Computed volume per atom and density of crystals of three elements

We run UPET with PET-OMat-S on 9 crystals of three elements and report their calculated volume per atom and density in the table. Unlike the other columns, the mean atomic mass depends only on the formula.

| crystal | structure | volume per atom (Å³) | density (g/cm³) | mean atomic mass (u) |
|---|---|---|---|---|
| Si3SnS8 | C2 | 25.1 | 2.537 | 38 |
| MgZn2S3 | Imm2 | 21.2 | 3.287 | 42 |
| Al2GaP3 | Imm2 | 20.9 | 2.871 | 36 |
| FePO4 | P6_422 | 16.5 | 2.533 | 25 |
| In2WB2 | Imm2 | 16.2 | 8.934 | 87 |
| NbW2O8 | Amm2 | 12.3 | 7.229 | 54 |
| Co4SiGe3 | Im-3m | 12.1 | 8.266 | 60 |
| TaFeO4 | P2/c | 11.2 | 7.405 | 50 |
| ZrHf2O6 | P-3m1 | 11.0 | 9.154 | 60 |

A higher density tends to go with a smaller volume per atom in this set. One exception involves MgZn2S3 and FePO4. The density of MgZn2S3 is higher (3.287 g/cm³ against 2.533 g/cm³), but its volume per atom is larger (21.2 Å³ against 16.5 Å³). MgZn2S3 is the denser of the two although it has the larger volume per atom. The reason is that its atoms are heavier on average, with a mean atomic mass of 42 u against 25 u for FePO4. The mean volume per atom reaches 12.8 Å³ among the 4 crystals that contain oxygen and 19.1 Å³ among the rest.